Computed shear modulus and longitudinal speed of sound for crystals that contain tungsten

Here we look at 17 crystals that contain tungsten. For each one, the shear modulus and longitudinal speed of sound were computed with SevenNet-0, using SevenNet, and the results are collected in the table.

```
crystal	shear modulus (GPa)	longitudinal speed of sound (km/s)
ZrTaW2 (P2/m)	17	3.7
Na2CuW2O8 (P-1)	26	3.9
TaW2Mo (P4/mmm)	49	4.6
WSiGe (Pmmn)	51	4.7
CoWGe (P-62m)	46	4.9
HfWC (P3m1)	76	4.9
CrCo10W (Cm)	59	4.9
Zr3WSi2Ge2 (Pm)	36	5.1
W2Si3Ge (Amm2)	57	5.1
NbWMo2 (Heusler)	41	5.1
ZrWSi2 (Pmc2_1)	48	5.4
NbWC (P4/nmm)	79	5.6
Ti2WSi2 (P4/mbm)	61	5.8
WN (NiAs type)	132	6.0
CrWSi4 (Cmmm)	76	6.6
W2MoC3 (P-6m2)	137	6.6
VW2MoC4 (Pmm2)	130	6.8
```

A crystal with a higher shear modulus will, more often than not, also have a higher longitudinal speed of sound. WSiGe and Zr3WSi2Ge2 run against this tendency. WSiGe has the higher shear modulus of the two (51 GPa and 36 GPa), while its longitudinal speed of sound is lower (4.7 km/s and 5.1 km/s). Splitting the table helps here. Crystals that contain carbon, 4 in all, average 6.0 km/s in longitudinal speed of sound, and the rest average 5.1 km/s. Scanning the longitudinal speed of sound column, you will find the largest value for VW2MoC4, at 6.8 km/s, and the smallest for ZrTaW2, at 3.7 km/s.